### Table of maximum shift of a host atom, outward shift of the neighbours and defect formation energy for point defects in crystals that contain carbon

The table lists maximum shift of a host atom, outward shift of the neighbours and defect formation energy for 9 point defects in crystals that contain carbon, calculated at the PET-OMAD-S level with UPET.

```
crystal      crystal structure                                                                                      defect  max. shift of a host atom (Å)  mean outward shift of neighbours (Å)  defect formation energy (eV)
LuRu3C                    Cmmm  Lu-on-Ru antisite (site 1 of 2), +2.4% biaxial strain in the (110) plane, cell of 30 atoms                            0.2                                  0.16                        -0.444
Al8BC5                    R-3m                                                   C vacancy (site 3 of 3), cell of 41 atoms                            0.1                                  0.11                         1.385
HfTaC2                  P4/mmm                                         C vacancy (next to 4 Hf and 2 Ta), cell of 31 atoms                            0.1                                  0.07                         1.448
Zr3Ta3Al2C4              P-3m1                                                  Ta vacancy (6-fold site), cell of 35 atoms                            0.1                                  0.07                         6.896
HfTiCN                    R-3m                                                                 C vacancy, cell of 31 atoms                            0.1                                  0.07                         1.585
TiNbC2                    R-3m                                                                Ti vacancy, cell of 27 atoms                            0.1                                  0.05                         7.053
TaC                  rock salt                                                                Ta vacancy, cell of 31 atoms                            0.1                                 -0.01                         4.082
Ta2C                 CdI2 type                      Ta vacancy, −1.5% biaxial strain in the (0001) plane, cell of 26 atoms                            0.0                                  0.03                         3.551
Ti4CN3                    Pmmm                                                           N-on-C antisite, cell of 32 atoms                            0.0                                  0.02                        -1.863
```

Among these crystals, the largest outward shift of the neighbours belongs to the Lu-on-Ru antisite in LuRu3C and the smallest outward shift of the neighbours to the Ta vacancy in TaC. Crystals with a larger maximum shift of a host atom mostly have a larger outward shift of the neighbours as well, though not without exception. Compare the Ta vacancy in TaC with the Ta vacancy in Ta2C: the maximum shift of a host atom is 0.1 Å against 0.0 Å, while the outward shift of the neighbours is -0.01 Å against 0.03 Å, so the outward shift of the neighbours of the Ta vacancy in TaC is smaller despite its larger maximum shift of a host atom. The energies refer to neutral defects and to atoms taken from or returned to the pure elements.